Each row of the table below is one of 15 point defects in crystals that contain arsenic. The columns give the distance to the site's neighbours and change in volume per atom, which we calculated with GFN1-xTB in tblite.

```
crystal       crystal structure                                                                defect  mean distance to neighbours (Å)  change in volume (%)
Al3Ga4SbAs6               I-4m2                                                               8.33% C                             2.10                  -4.2
BAs                    wurtzite    Sn-doped, −2% biaxial strain in the (0001) plane, cell of 36 atoms                             2.19                   0.6
Al6SbAs2P3                 P3m1                                                                25% Si                             2.48                   0.8
Ga3AlAs4                   Amm2                                                                25% Si                             2.49                   3.1
Al2Ga3As2P3                 R3m                                            Zn-doped, cell of 30 atoms                             2.53                   0.0
AlAs                   wurtzite                                                              5.56% Zn                             2.53                   0.7
Al2Ga5As7                   R3m                                            Zn-doped, cell of 42 atoms                             2.55                   0.1
AlGaIn4As2P4               C222                                             S-doped, cell of 24 atoms                             2.60                   0.8
Al3GaAsP3                  Pmm2                                            Hg-doped, cell of 32 atoms                             2.64                   1.1
Al5In2As4P3                 R3m                                            Te-doped, cell of 42 atoms                             2.64                   1.3
Ga3AsP2                      Cm                                                              5.56% Hg                             2.64                   1.2
Ga4As3P                     R3m  Sn-doped, −0.5% biaxial strain in the (0001) plane, cell of 32 atoms                             2.66                   0.9
Al2AsP                    P-4m2                                            Cd-doped, cell of 32 atoms                             2.68                   2.0
AlGa2As3                   Imm2                                            Te-doped, cell of 30 atoms                             2.68                   3.3
AlGa4As5                    I-4                                            Pb-doped, cell of 40 atoms                             2.79                   3.2
```

- The distance to the site's neighbours was largest for Pb-doped AlGa4As5 at 2.79 Å and smallest for Al3Ga4SbAs6 with 8.33% C at 2.10 Å.
- Next we compared the change in volume per atom with the distance to the site's neighbours. Crystals with a larger change in volume per atom mostly had a larger distance to the site's neighbours as well, though not in every case.
- Not all crystals followed this. Compared with Sn-doped Ga4As3P, Ga3AlAs4 with 25% Si had a larger change in volume per atom, 3.1 % against 0.9 %, and still a smaller distance to the site's neighbours, 2.49 Å against 2.66 Å.